Below are the calculated minimum optical phonon frequency, effective electron mass and refractive index of 11 crystals that contain titanium. The calculations used PBEsol as implemented in VASP. The mean atomic mass depends only on the formula of a crystal and is therefore not part of the calculated results.

| crystal | min. optical phonon at Γ (cm⁻¹) | mean atomic mass (u) | electron mass (mₑ) | long-wavelength refractive index |
|---|---|---|---|---|
| ZrTiO4 (Pnc2) | 101.90 | 33.8 | 2.57 | 2.5 |
| TiGe2O6 (C2) | 89.06 | 32.1 | 1.32 | 1.8 |
| ZrTi2O6 (C2) | 49.54 | 31.4 | 1.23 | 1.8 |
| TiGeO4 (P2_1/c) | 49.96 | 30.7 | 1.21 | 2.5 |
| Cs2TiAg2Se4 (P4_2/mcm) | 26.20 | 93.9 | 0.89 | 2.4 |
| ZrTiPb2O6 (Amm2) | -57.83 | 64.9 | 0.84 | 2.6 |
| BaTi2PbO6 (Pmm2) | -40.83 | 53.6 | 0.75 | 2.6 |
| ZrHfTi2O8 (Pmm2) | -141.04 | 41.1 | 0.72 | 2.3 |
| BaCaTi2O6 (Pmm2) | -61.78 | 36.9 | 0.67 | 2.4 |
| SrTi2SnO6 (Fm-3m) | -153.02 | 39.8 | 0.58 | 2.8 |
| Mg2ZrTiO6 (I4/m) | -266.31 | 28.4 | 0.35 | 2.3 |

Crystals with a larger effective electron mass tend to have a higher minimum optical phonon frequency as well, though not in every case. The tendency does not hold for ZrTi2O6 and TiGeO4. Although the effective electron mass of ZrTi2O6 is larger (1.23 mₑ compared with 1.21 mₑ), its minimum optical phonon frequency of 49.54 cm⁻¹ is lower than the 49.96 cm⁻¹ of TiGeO4. The minimum optical phonon frequency ranges from -266.31 cm⁻¹ for Mg2ZrTiO6 to 101.90 cm⁻¹ for ZrTiO4. When reading the phonon table, a negative frequency should be taken as an imaginary one. Its presence means that the structure is not stable in this form.